Calculated with r2SCAN+D3(BJ)-ATM in the unnamed code: work function, mean nearest-neighbour distance and density of states near the Fermi level for 7 films that contain aluminium.

```
crystal         crystal structure    film  work function (eV)  mean nearest-neighbour distance (Å)  DOS within 0.2 eV of the Fermi level (states/eV per atom)
AlB2(10-11)                P6/mmm   6.1 Å               4.563                                 1.88                                                      0.271
Al3Pt2(10-10)               P-3m1   3.6 Å               4.617                                 2.46                                                      0.487
Al2Cu(010)                   Cmcm  17.5 Å               4.460                                 2.63                                                      0.333
TiAl2(100)                   Cmmm   9.8 Å               4.233                                 2.73                                                      0.575
TiAl2Ag(110)               P4/mmm  10.2 Å               4.367                                 2.76                                                      0.601
ThLuAl6(11-20)              P-6m2   9.4 Å               3.774                                 2.79                                                      0.486
HfAl(11-20)               WC type  10.7 Å               3.266                                 2.85                                                      0.543
```

The mean nearest-neighbour distance of HfAl(11-20), 2.85 Å, is the largest in the table. That of AlB2(10-11), 1.88 Å, is the smallest. On the whole, mean nearest-neighbour distance runs against work function: the larger the work function, the smaller the mean nearest-neighbour distance, with exceptions. Al3Pt2(10-10) and AlB2(10-11) go against this: Al3Pt2(10-10) has the larger work function (4.617 eV against 4.563 eV) but the larger mean nearest-neighbour distance (2.46 Å against 1.88 Å). Similar work function, different mean nearest-neighbour distance: AlB2(10-11) at 4.563 eV and 1.88 Å, Al3Pt2(10-10) at 4.617 eV and 2.46 Å.